The band gaps of crystals that contain nitrogen

Using mBJ+SOC in VASP 6.6.1, the band gaps were calculated for 8 crystals that contain nitrogen, and these values make up the table below. For the structures, I used geometries that had been relaxed earlier with r2SCAN. Unlike the other columns, the mean atomic mass was not calculated but taken from the formula of each crystal.

```
crystal     structure  mean atomic mass (u)  band gap (eV)
YGaIn4N6           Cm                 58.50           1.73
ScGaIn4N6          Cm                 54.83           1.93
AlGaIn4N6          Cm                 53.34           1.68
GaIn4BN6           Cm                 51.99           1.56
Si2GeSn3N8         Pm                 42.64           2.40
InB2PN2          P3m1                 32.57           1.24
YAl4Ga3N8          Cm                 32.38           3.51
AlB2PN2          P3m1                 17.93           1.10
```

Of all the crystals in the table, YAl4Ga3N8 has the largest band gap at 3.51 eV, while AlB2PN2 has the smallest band gap at 1.10 eV. For these crystals, the band gap and the mean atomic mass vary without any clear connection to each other.